Listing of density and volume per atom for crystals that contain vanadium

Runs with rSCAN in GPAW give the density and volume per atom of 10 crystals that contain vanadium shown below. Mean atomic masses come from the chemical formulas, not from the calculations.

| crystal | density (g/cm³) | mean atomic mass (u) | volume per atom (Å³) |
|---|---|---|---|
| VW2N3 (P-6m2) | 13.200 | 76.8 | 9.66 |
| NbV2N3 (P-6) | 6.523 | 39.5 | 10.05 |
| Ta2VN3 (P-6m2) | 12.482 | 75.8 | 10.09 |
| VFeP (half-Heusler) | 6.104 | 45.9 | 12.49 |
| VSi2 (I4/mmm) | 4.679 | 35.7 | 12.67 |
| V3Ga (Pm-3n) | 6.848 | 55.6 | 13.49 |
| VRe (CsCl type) | 14.249 | 118.6 | 13.82 |
| VGa2 (P6_422) | 7.094 | 63.5 | 14.86 |
| VFeSb (half-Heusler) | 7.977 | 76.2 | 15.86 |
| VFeBi (half-Heusler) | 10.243 | 105.3 | 17.06 |

The highest density belongs to VRe (14.249 g/cm³), the lowest to VSi2 (4.679 g/cm³). Across the table, mean atomic masses and densities mostly rise together. Exceptions exist, among them VFeP and NbV2N3. The mean atomic mass of VFeP is higher (45.9 u versus 39.5 u), while its density is lower (6.104 g/cm³ versus 6.523 g/cm³). The volume per atom explains why VFeP is less dense than NbV2N3 despite its heavier atoms. It reaches 12.49 Å³ for VFeP and only 10.05 Å³ for NbV2N3. Density is mean atomic mass divided by this volume, so the volume difference decides the result. The mean atomic mass hardly separates VW2N3 (76.8 u) from VFeSb (76.2 u), yet the density does: 13.200 g/cm³ for the first, 7.977 g/cm³ for the second.